Each of the 6 films with (001) faces that contain lead in the table has its surface energy, density of states near the Fermi level and work function from a calculation with PBEsol, run in VASP 6.6.1.

```
crystal      crystal structure    film  surface energy (J/m²)  DOS within 0.2 eV of the Fermi level (states/eV per atom)  work function (eV)
BaHgPb(001)               C2/m   6.1 Å                    0.5                                                       0.64                 2.7
MgPb(001)                 Pmma  21.4 Å                    0.5                                                       0.42                 3.9
SnPb(001)                 Pmma  13.4 Å                    0.7                                                       0.71                 4.2
Pb(001)                    fcc   9.8 Å                    0.4                                                       0.44                 4.1
PtPb4(001)                Ccce   6.7 Å                    0.6                                                       0.59                 3.8
BaPb(001)                 Cmcm  14.4 Å                    0.5                                                       0.57                 3.0
```

The density of states near the Fermi level ranges from 0.42 states/eV per atom for MgPb(001) to 0.71 states/eV per atom for SnPb(001). As a rule, though not without exceptions, a higher density of states near the Fermi level goes with a higher surface energy in this table. The tendency does not hold for BaHgPb(001) and PtPb4(001). The density of states near the Fermi level of BaHgPb(001) is higher (0.64 states/eV per atom against 0.59 states/eV per atom), but its surface energy is lower (0.5 J/m² against 0.6 J/m²).